# Calculated values of mean nearest-neighbour distance, electron affinity and band gap, films that contain phosphorus

For 13 films that contain phosphorus, the mean nearest-neighbour distance, electron affinity and band gap were calculated with PBEsol in VASP. The results are given below.

```
crystal         crystal structure                    film  mean nearest-neighbour distance (Å)  electron affinity (eV)  band gap (eV)
Al4Sb2AsP(010)                 Cm                   6.2 Å                               2.4605                    5.13            0.0
AlP(110)                        –  12 Å, P at the surface                               2.3438                    4.60            1.1
Ga3As2P(11-20)               P3m1                   5.9 Å                               2.3912                    4.94            0.2
AlIn4P5(11-20)                R3m                   8.2 Å                               2.4676                    4.05            1.3
Mg2PCl(11-20)               P-6m2                   4.5 Å                               2.5160                    3.36            1.9
In2SbP(110)                     –  8 Å, Sb at the surface                               2.5732                    3.81            0.4
Al2GaP3(100)                I-4m2                   7.7 Å                               2.3335                    4.40            1.2
In5As4P(100)                I-4m2                   8.6 Å                               2.5942                    4.07            0.9
Ca4P2O(100)                I4/mmm                  11.1 Å                               2.4948                    2.73            0.2
GaIn4P5(100)                 Imm2                   6.1 Å                               2.4578                    4.72            0.5
Ga5P4N(100)                  Imm2                   5.6 Å                               2.1688                    4.85            0.5
AsP(11-20)                    R3m                   5.4 Å                               2.2753                    4.73            0.3
InP(10-10)               wurtzite                  14.4 Å                               2.5149                    4.22            0.9
```

- In general, a larger mean nearest-neighbour distance goes with a smaller electron affinity in this table.
- One exception is Al4Sb2AsP(010) compared with Al2GaP3(100). Its mean nearest-neighbour distance of 2.4605 Å exceeds the 2.3335 Å of Al2GaP3(100), while its electron affinity of 5.13 eV is larger than the 4.40 eV of Al2GaP3(100).
- Crystals that contain gallium, 4 in total, average 4.73 eV in electron affinity, compared with 4.08 eV for the remaining ones.